The table lists 10 crystals of three elements with their minimum optical phonon frequency, volume per atom, formation energy and bulk modulus. Every value comes from my SevenNet-l3i5 calculations in SevenNet.

\begin{tabular}{lrrrrr}
\hline
crystal & structure & min. optical phonon at Γ (cm⁻¹) & volume per atom (Å³) & formation energy (eV/atom) & bulk modulus (GPa) \\
\hline
LiAu7O4 & C2/m & -109 & 16.71 & -0.2429 & 81 \\
Zn5Cd3S8 & P3m1 & 23 & 22.39 & -0.7214 & 61 \\
Cs2RbF3 & I4/mmm & 38 & 27.21 & -2.6812 & 20 \\
TaMoN2 & P-3m1 & 40 & 10.92 & -0.5435 & 237 \\
Hf2SN2 & P6\_3/mmc & 46 & 14.32 & -1.8162 & 166 \\
Hf4ZnPt & C2/m & 49 & 19.84 & -0.4750 & 132 \\
Si3SnO8 & C2 & 60 & 16.46 & -2.4138 & 11 \\
AlCuAg2 & Pmm2 & 63 & 15.70 & -0.0636 & 102 \\
CoPtB2 & Pmn2\_1 & 71 & 9.64 & -0.2508 & 265 \\
TiAl6W & P4/mmm & 104 & 15.34 & -0.3196 & 129 \\
\hline
\end{tabular}

Where the volume per atom is larger, the bulk modulus is mostly lower. One case that goes against this is Zn5Cd3S8 and Si3SnO8: Zn5Cd3S8 has the larger volume per atom of the two (22.39 Å³ against 16.46 Å³), yet its bulk modulus of 61 GPa is higher than the 11 GPa of Si3SnO8. I see this again for Hf4ZnPt against AlCuAg2. The values of 19.84 Å³ and 15.70 Å³ make Hf4ZnPt the one with the larger volume per atom, whereas its bulk modulus, at 132 GPa, is higher than the value for AlCuAg2, 102 GPa. I get the highest bulk modulus for CoPtB2 (265 GPa) and the lowest bulk modulus for Si3SnO8 (11 GPa). I should explain the minus signs in the phonon table. Each one marks an imaginary frequency, which means the structure would not stay in this form.